**Sheets that contain tellurium, work function, mean nearest-neighbour distance and density of states near the Fermi level**

Data: work function, mean nearest-neighbour distance and density of states near the Fermi level of 8 sheets that contain tellurium, each value calculated in the unnamed code with r2SCAN+rVV10.

```json
[
  {"crystal": "MnGeTe3", "form": "single layer", "work function (eV)": 5.1, "mean nearest-neighbour distance (Å)": 2.595, "DOS within 0.2 eV of the Fermi level (states/eV per atom)": 0.5},
  {"crystal": "Ge2Te3", "form": "4 layers", "work function (eV)": 5.1, "mean nearest-neighbour distance (Å)": 2.613, "DOS within 0.2 eV of the Fermi level (states/eV per atom)": 0.3},
  {"crystal": "Zr2TiTe6", "form": "single layer", "work function (eV)": 5.0, "mean nearest-neighbour distance (Å)": 2.836, "DOS within 0.2 eV of the Fermi level (states/eV per atom)": 0.3},
  {"crystal": "Si2Te", "form": "single layer", "work function (eV)": 4.2, "mean nearest-neighbour distance (Å)": 2.415, "DOS within 0.2 eV of the Fermi level (states/eV per atom)": 0.1},
  {"crystal": "Ti2Te2C", "form": "2 layers", "work function (eV)": 4.6, "mean nearest-neighbour distance (Å)": 2.377, "DOS within 0.2 eV of the Fermi level (states/eV per atom)": 0.8},
  {"crystal": "ZrTiSnTe6", "form": "single layer", "work function (eV)": 5.2, "mean nearest-neighbour distance (Å)": 2.837, "DOS within 0.2 eV of the Fermi level (states/eV per atom)": 0.3},
  {"crystal": "ReWTeS3", "form": "2 layers", "work function (eV)": 4.0, "mean nearest-neighbour distance (Å)": 2.434, "DOS within 0.2 eV of the Fermi level (states/eV per atom)": 0.4},
  {"crystal": "CrTe2", "form": "2 layers", "work function (eV)": 5.5, "mean nearest-neighbour distance (Å)": 2.698, "DOS within 0.2 eV of the Fermi level (states/eV per atom)": 0.5}
]
```

A larger work function generally goes with a larger mean nearest-neighbour distance. An exception: Ti2Te2C, with a larger work function than ReWTeS3 (4.6 eV against 4.0 eV), has a mean nearest-neighbour distance of 2.377 Å, which is smaller than the 2.434 Å of ReWTeS3. In the table, ZrTiSnTe6 has the largest mean nearest-neighbour distance, at 2.837 Å, and Ti2Te2C has the smallest mean nearest-neighbour distance, at 2.377 Å.